**Crystals of space group I-4m2 and their calculated effective hole mass, volume per atom and band gap**

For 13 crystals of space group I-4m2, the effective hole mass, volume per atom and band gap listed here were obtained from calculations with vdW-DF-C09, carried out in SIESTA.

| crystal | hole mass (mₑ) | volume per atom (Å³) | band gap (eV) |
|---|---|---|---|
| InSi2SbO8 | 2.724 | 11.07 | 0.56 |
| NbInSi2O8 | 2.312 | 10.74 | 2.83 |
| VInSi2O8 | 2.070 | 10.24 | 1.11 |
| Lu2VAsS8 | 1.100 | 23.20 | 0.45 |
| Mg4CdS5 | 0.744 | 23.41 | 2.74 |
| TiSi4C5 | 0.621 | 11.07 | 0.92 |
| Si4GeC5 | 0.470 | 10.87 | 1.33 |
| Al2CuPSe2 | 0.452 | 21.62 | 1.03 |
| Al2CuAsSe2 | 0.343 | 22.46 | 0.76 |
| Zn3TeSe2 | 0.205 | 25.02 | 1.03 |
| AlIn2AsP2 | 0.165 | 24.91 | 0.91 |
| Cd3TeSe2 | 0.138 | 30.45 | 0.48 |
| Zn2HgTe3 | 0.091 | 31.29 | 0.43 |

The values of volume per atom lie between 10.24 Å³, found for VInSi2O8, and 31.29 Å³, found for Zn2HgTe3. A tendency is apparent: the volume per atom is mostly smaller in those crystals where the effective hole mass is larger. The tendency does not hold for Lu2VAsS8 and Si4GeC5. With an effective hole mass of 1.100 mₑ, Lu2VAsS8 lies above Si4GeC5 at 0.470 mₑ, yet the volume per atom of Lu2VAsS8 is larger, with 23.20 Å³ against 10.87 Å³. A mean volume per atom of 10.80 Å³ is found for the 5 crystals that contain silicon, and one of 25.30 Å³ for all other crystals in the table. Calculations of this kind do not show whether all of these crystals can be made, and some of them exist only on paper.